# Table: elastic constant C12, longitudinal speed of sound and elastic constant C13, crystals that contain tantalum

Calculated elastic constant C12, longitudinal speed of sound and elastic constant C13 for 11 crystals that contain tantalum (MACE-MPA-0, MACE). The mean atomic mass is not a calculated result but follows from the formula.

```json
[
  {"crystal": "TaAl2Rh", "structure": "P4/mmm", "mean atomic mass (u)": 84.46, "C12 (GPa)": 159.1, "longitudinal speed of sound (km/s)": 5.34, "C13 (GPa)": 167},
  {"crystal": "TiTaNb2C4", "structure": "P4/mmm", "mean atomic mass (u)": 57.83, "C12 (GPa)": 156.5, "longitudinal speed of sound (km/s)": 8.29, "C13 (GPa)": 151},
  {"crystal": "Ta4CBr", "structure": "P4mm", "mean atomic mass (u)": 135.95, "C12 (GPa)": 79.9, "longitudinal speed of sound (km/s)": 3.67, "C13 (GPa)": 66},
  {"crystal": "YTaNi2Sn2", "structure": "R3m", "mean atomic mass (u)": 104.11, "C12 (GPa)": 81.3, "longitudinal speed of sound (km/s)": 4.61, "C13 (GPa)": 79},
  {"crystal": "TaAlC2", "structure": "P4/mmm", "mean atomic mass (u)": 57.99, "C12 (GPa)": 129.6, "longitudinal speed of sound (km/s)": 6.50, "C13 (GPa)": 128},
  {"crystal": "Sr2TaAlO6", "structure": "P4/mmm", "mean atomic mass (u)": 47.92, "C12 (GPa)": 94.8, "longitudinal speed of sound (km/s)": 6.80, "C13 (GPa)": 96},
  {"crystal": "TiTaNbRu3", "structure": "P4mm", "mean atomic mass (u)": 104.16, "C12 (GPa)": 116.4, "longitudinal speed of sound (km/s)": 5.10, "C13 (GPa)": 151},
  {"crystal": "Ta3VC2", "structure": "P6_3/mmc", "mean atomic mass (u)": 102.97, "C12 (GPa)": 230.2, "longitudinal speed of sound (km/s)": 5.34, "C13 (GPa)": 171},
  {"crystal": "ZrHf2TaN4", "structure": "P3m1", "mean atomic mass (u)": 85.65, "C12 (GPa)": 171.9, "longitudinal speed of sound (km/s)": 6.27, "C13 (GPa)": 171},
  {"crystal": "TaNbVC3", "structure": "I4mm", "mean atomic mass (u)": 60.14, "C12 (GPa)": 254.1, "longitudinal speed of sound (km/s)": 7.83, "C13 (GPa)": 142},
  {"crystal": "Ti7TaC4", "structure": "R3m", "mean atomic mass (u)": 47.01, "C12 (GPa)": 116.2, "longitudinal speed of sound (km/s)": 6.29, "C13 (GPa)": 82}
]
```

- There is a general tendency here for a higher mean atomic mass to go with a lower longitudinal speed of sound.
- Against the trend, TaNbVC3 has a longitudinal speed of sound of 7.83 km/s, higher than the 6.29 km/s of Ti7TaC4, even though its mean atomic mass of 60.14 u is higher than the 47.01 u of Ti7TaC4.
- Range of longitudinal speed of sound: from 3.67 km/s for Ta4CBr up to 8.29 km/s for TiTaNb2C4.
- Mean longitudinal speed of sound: 7.07 km/s for the 3 crystals that contain niobium, 5.60 km/s for the rest.